**Crystals of space group P4/mmm: minimum direct gap and formation energy**

Using PBEsol as implemented in Quantum ESPRESSO, the minimum direct gap and formation energy of 18 crystals of space group P4/mmm were calculated. The results are shown below.

```
crystal,minimum direct gap (eV),formation energy (eV/atom)
Zr2ZnPbO6,0.25,-2.2119
GePb3Te4,0.42,-0.2624
Ti2SiPb3O9,1.17,-2.2459
YBi2O4F,1.30,-2.2105
SrSc2ZrO6,1.41,-2.9813
Sr2TaAlO6,1.72,-3.1299
CsLaNb2O7,1.85,-2.9147
CsNb2BiO7,2.01,-2.2898
CsLiTa2O6,2.07,-2.5575
Li2TaNbO6,2.07,-2.5539
NaLiTa2O6,2.33,-2.6601
BaHfSO2,2.43,-2.8142
Ca2HfGeO6,2.75,-2.7871
NaAgCl2,3.27,-1.1373
LiAgCl2,3.60,-1.1280
Rb2IBr,3.92,-1.7473
BaSrLi2Cl6,4.31,-2.2140
Rb2CaZnF6,5.79,-3.0026
```

The minimum direct gap does not follow the formation energy in any clear way here. SrSc2ZrO6 and Rb2CaZnF6 differ little in formation energy (-2.9813 eV/atom and -3.0026 eV/atom) but clearly in minimum direct gap (1.41 eV and 5.79 eV).